Calculated defect formation energy, maximum shift of a host atom and outward shift of the neighbours of point defects in crystals that contain germanium

The table below lists the defect formation energy, maximum shift of a host atom and outward shift of the neighbours of 12 point defects in crystals that contain germanium, all calculated with SevenNet-0+D3(BJ) in SevenNet.

| crystal | crystal structure | defect | defect formation energy (eV) | max. shift of a host atom (Å) | mean outward shift of neighbours (Å) |
|---|---|---|---|---|---|
| Si3Ge3N8 | Imm2 | Si vacancy (4-fold site), cell of 27 atoms | 9.126 | 0.59 | 0.34 |
| Mg2TiGeO6 | R3 | Mg-on-Ge antisite, cell of 40 atoms | 1.369 | 0.14 | 0.12 |
| GeSnSe3S | P3m1 | Sn-on-Ge antisite, cell of 24 atoms | −0.465 | 0.12 | 0.10 |
| Si3GeO8 | Cmmm | Ge-on-Si antisite (site 1 of 2), cell of 48 atoms | 3.256 | 0.08 | 0.07 |
| GeO2 | P4_2/mnm | O vacancy, cell of 23 atoms | 2.415 | 0.11 | −0.03 |
| ZnGeN2 | R-3m | Ge-on-Zn antisite, cell of 28 atoms | 2.384 | 0.06 | −0.04 |
| GeS2 | Ibam | S-on-Ge antisite, −2.4% biaxial strain in the (001) plane, cell of 36 atoms | 3.130 | 0.14 | −0.11 |
| La3AgGeS7 | P6_3 | La vacancy, cell of 23 atoms | 8.441 | 1.54 | −0.11 |
| Ge2CO2 | I-4m2 | O vacancy, −0.5% biaxial strain in the (001) plane, cell of 24 atoms | 2.744 | 0.17 | −0.12 |
| SiGeO4 | Pc | O vacancy (site 4 of 4), cell of 23 atoms | 3.418 | 0.46 | −0.25 |
| SiGe3N4O2 | P1 | O vacancy (next to 2 Ge), cell of 29 atoms | 3.808 | 0.29 | −0.26 |
| Si2GeO6 | C2 | O vacancy (site 3 of 3), cell of 35 atoms | 4.550 | 0.43 | −0.30 |

Of the crystals in the table, the La vacancy in La3AgGeS7 has the largest maximum shift of a host atom, at 1.54 Å, and the Ge-on-Zn antisite in ZnGeN2 has the smallest, at 0.06 Å. Broadly speaking, where the maximum shift of a host atom is larger, the defect formation energy is higher as well. Not every pair follows this. The defect formation energy of the Mg-on-Ge antisite in Mg2TiGeO6 (1.369 eV) is lower than that of the Ge-on-Si antisite in Si3GeO8 (3.256 eV), even though the Mg-on-Ge antisite in Mg2TiGeO6 has a larger maximum shift of a host atom, 0.14 Å against 0.08 Å.